### Crystals of space group P4mm: calculated volume per atom, elastic constant C13 and elastic constant C44

For 7 crystals of space group P4mm, the volume per atom, elastic constant C13 and elastic constant C44 were calculated with r2SCAN. The program used was the unnamed code. The table below shows the results. This type of calculation does not establish that all of these crystals can be made, and some of them have never existed outside calculations.

```
crystal   volume per atom (Å³)  C13 (GPa)  C44 (GPa)
Cu2PtRh                  13.06      184.6     115.39
TiAlIrRu                 13.97      145.6     124.32
CuPtIrRu                 13.69      193.3     145.81
GaCoCuRu                 12.35      168.3     134.84
BaSnO2                   18.63       44.1      38.64
CuAgIrRu                 14.17      151.2     102.02
TaAlNiIr                 13.81      171.2     141.77
```

As a rule of thumb for this table, the higher the elastic constant C13, the smaller the volume per atom. Not every pair of crystals follows it. Compare CuPtIrRu and GaCoCuRu. CuPtIrRu has the higher elastic constant C13, 193.3 GPa against 168.3 GPa. Its volume per atom, however, is larger: 13.69 Å³ against 12.35 Å³. Of all crystals in the table, BaSnO2 has the largest volume per atom and GaCoCuRu the smallest.